Computed density, volume per atom and band gap of crystals of space group P3m1

The table lists the density, volume per atom and band gap of 7 crystals of space group P3m1, calculated with TPSS in VASP. The mean atomic mass is determined by the formula and is independent of the calculations.

| crystal | mean atomic mass (u) | density (g/cm³) | volume per atom (Å³) | band gap (eV) |
|---|---|---|---|---|
| Al2InBN4 | 29.5 | 4.59 | 10.7 | 1.0 |
| Al2InAsN2 | 45.3 | 4.68 | 16.1 | 0.0 |
| Al2InAsP2 | 50.9 | 3.63 | 23.3 | 1.5 |
| Mg2SeS | 39.9 | 2.67 | 24.8 | 3.0 |
| Cs3SbAsCl9 | 65.3 | 3.09 | 35.1 | 2.7 |
| Cs3SbAsBr9 | 93.9 | 3.89 | 40.0 | 2.2 |
| Cs3SbAsI9 | 124.1 | 4.27 | 48.2 | 1.7 |

Cs3SbAsI9 shows the largest volume per atom in the table (48.2 Å³), while Al2InBN4 shows the smallest volume per atom (10.7 Å³). Crystals with a higher mean atomic mass generally have a larger volume per atom as well. Take Al2InAsN2 and Mg2SeS. The mean atomic mass of Al2InAsN2 is higher, 45.3 u against 39.9 u, but its volume per atom, 16.1 Å³, is smaller than that of Mg2SeS, 24.8 Å³. The volume per atom increases steadily down the group in the series Cs3SbAsCl9 35.1 Å³, Cs3SbAsBr9 40.0 Å³, Cs3SbAsI9 48.2 Å³.